CP2K calculations with PBEsol gave the ionisation energy, band gap and electron affinity of the 6 films that contain oxygen tabulated below. Structures had been relaxed with LDA before these calculations.

| crystal | crystal structure | film | ionisation energy (eV) | band gap (eV) | electron affinity (eV) |
|---|---|---|---|---|---|
| Cu3AgO2(110) | Cmce | 8.7 Å | 5.6 | 0.251 | 5.354 |
| InGaZnO4(11-20) | R3m | 4.9 Å | 5.8 | 1.122 | 4.641 |
| LiNbO3(11-20) | R3c | 7.6 Å | 7.3 | 2.682 | 4.622 |
| ZrO2(100) | P4_2/nmc | 7.1 Å | 5.9 | 3.431 | 2.425 |
| HfO2(010) | P2_1/c | 10.3 Å | 3.5 | 1.970 | 1.555 |
| MgO(001) | rock salt | 6.2 Å | 5.2 | 3.753 | 1.437 |

Where the band gap is larger, the electron affinity is mostly smaller. The tendency fails for LiNbO3(11-20) compared with HfO2(010): band gap 2.682 eV against 1.970 eV, yet electron affinity 4.622 eV against 1.555 eV, so its electron affinity is larger despite its larger band gap. The band gap ranges from 0.251 eV for Cu3AgO2(110) to 3.753 eV for MgO(001).